## Crystals of space group F-43m and their minimum direct gap and mean nearest-neighbour distance

This page gathers minimum direct gap and mean nearest-neighbour distance for 10 crystals of space group F-43m. None of these numbers are measured. They come from r2SCAN calculations run in VASP.

| crystal | minimum direct gap (eV) | mean nearest-neighbour distance (Å) |
|---|---|---|
| Sc4ZnCdO8 | 3.629 | 2.0866 |
| SrCaZrTiO6 | 2.938 | 2.1345 |
| SrTiGaIr | 1.065 | 2.8626 |
| HfAlIrRu | 0.236 | 2.7028 |
| LiHfAlPd | 1.556 | 2.7220 |
| SrCaOsH6 | 2.925 | 1.9249 |
| AlGa6InSb8 | 0.359 | 2.6706 |
| TiZnGaIr | 0.740 | 2.6539 |
| SrHfTiPbO6 | 3.038 | 2.1459 |
| Na4WMoO8 | 4.964 | 1.9519 |

On the whole, a larger minimum direct gap goes with a smaller mean nearest-neighbour distance in this table. Expect some exceptions. Compare Sc4ZnCdO8 with SrCaOsH6: Sc4ZnCdO8 has a larger minimum direct gap (3.629 eV versus 2.925 eV), and still its mean nearest-neighbour distance of 2.0866 Å is larger than the 1.9249 Å of SrCaOsH6. A further counterexample: SrTiGaIr has a larger minimum direct gap than HfAlIrRu (1.065 eV and 0.236 eV), yet the mean nearest-neighbour distance of SrTiGaIr is larger, at 2.8626 Å against 2.7028 Å for HfAlIrRu. The mean nearest-neighbour distance ranges from 1.9249 Å for SrCaOsH6 up to 2.8626 Å for SrTiGaIr.